Using AM05 in Quantum ESPRESSO, the maximum atomic spin moments were calculated for 11 crystals that contain strontium, and these values make up the table below. A note on structures. These were relaxed with PBEsol before the calculations here. The mean atomic mass comes straight from the formula. It is not an output of the calculations.

```
crystal           structure  max. spin moment of an atom (μB)  mean atomic mass (u)
SrCr7O12               Im-3                              2.46                    32
Sr2FeBiO6             Fm-3m                              2.25                    54
Ba2SrIrO6             Fm-3m                              1.01                    65
Sr3Ru2O7             I4/mmm                              0.77                    48
SrCaRu2O6              Imm2                              0.65                    43
SrMnO3     cubic perovskite                              2.36                    38
SrRuO3     cubic perovskite                              0.61                    47
SrMn7O12               Im-3                              3.25                    33
Sr2RuBiO6             Fm-3m                              1.51                    58
SrMnO3               C222_1                              2.35                    38
SrFe7O12               Im-3                              2.41                    34
```

Start with the extremes. SrMn7O12 has the largest maximum atomic spin moment in the table, at 3.25 μB. SrRuO3 has the smallest, at 0.61 μB. Now compare mean atomic mass and maximum atomic spin moment. Crystals with a higher mean atomic mass mostly have a smaller maximum atomic spin moment. This is a tendency, not a strict rule. Here is a case that breaks the rule. Sr2FeBiO6 has a mean atomic mass of 54 u, SrCaRu2O6 one of 43 u. So the mean atomic mass is higher for Sr2FeBiO6. Its maximum atomic spin moment is 2.25 μB, though, and that is larger than 0.65 μB for SrCaRu2O6. Ba2SrIrO6 and SrRuO3 likewise go against the tendency. With 65 u, Ba2SrIrO6 has a higher mean atomic mass than SrRuO3, which has 47 u. But the maximum atomic spin moment of Ba2SrIrO6 is larger: 1.01 μB, compared with 0.61 μB for SrRuO3. The mean maximum atomic spin moment is 0.89 μB for the 4 crystals that contain ruthenium. It is 2.30 μB for the others in the table.